# Crystals of two elements: volume per atom, maximum zone-centre phonon frequency without LO shift and formation energy

We report calculated volume per atom, maximum zone-centre phonon frequency without LO shift and formation energy for 18 crystals of two elements. Calculations used r2SCAN in the unnamed plane-wave code.

| crystal | structure | volume per atom (Å³) | max. phonon at Γ, no LO shift (cm⁻¹) | formation energy (eV/atom) |
|---|---|---|---|---|
| Sn5C3 | P-43m | 20.3 | 480.1 | 0.941 |
| PdRu3 | Cu3Au type | 13.8 | 211.2 | 0.254 |
| Pb2Bi | P6/mmm | 31.3 | 73.7 | 0.130 |
| Li3Cu | Cu3Au type | 15.1 | 428.8 | 0.077 |
| V3Sn | Pm-3n | 15.0 | 261.8 | -0.108 |
| HgTe | zinc blende | 35.5 | 100.5 | -0.199 |
| Ta2Re3 | R-3m | 15.9 | 201.3 | -0.251 |
| ThB12 | Fm-3m | 8.4 | 959.3 | -0.260 |
| Nb3Sb | Pm-3n | 18.4 | 240.4 | -0.367 |
| CeIr5 | P6/mmm | 17.3 | 217.5 | -0.376 |
| YSn3 | Cu3Au type | 25.9 | 146.6 | -0.411 |
| Zr2Au | I4/mmm | 21.1 | 216.6 | -0.462 |
| YB6 | Pm-3m | 9.8 | 1345.9 | -0.469 |
| La2Sn | P6_3/mmc | 32.2 | 129.4 | -0.695 |
| SiS2 | I-42d | 22.4 | 546.2 | -0.765 |
| ZnO | R3m | 11.8 | 557.8 | -1.631 |
| Ga2O3 | P6_3/mmc | 10.2 | 717.1 | -2.006 |
| ZrO | rock salt | 12.0 | 395.6 | -2.454 |

The data show a general trend of maximum zone-centre phonon frequency without LO shift falling with increasing volume per atom. SiS2 deviates from this trend: its volume per atom (22.4 Å³) exceeds that of PdRu3 (13.8 Å³), yet its maximum zone-centre phonon frequency without LO shift (546.2 cm⁻¹) is higher than that of PdRu3 (211.2 cm⁻¹). The 3 crystals that contain oxygen have a mean volume per atom of 11.3 Å³, against 20.2 Å³ for the remainder.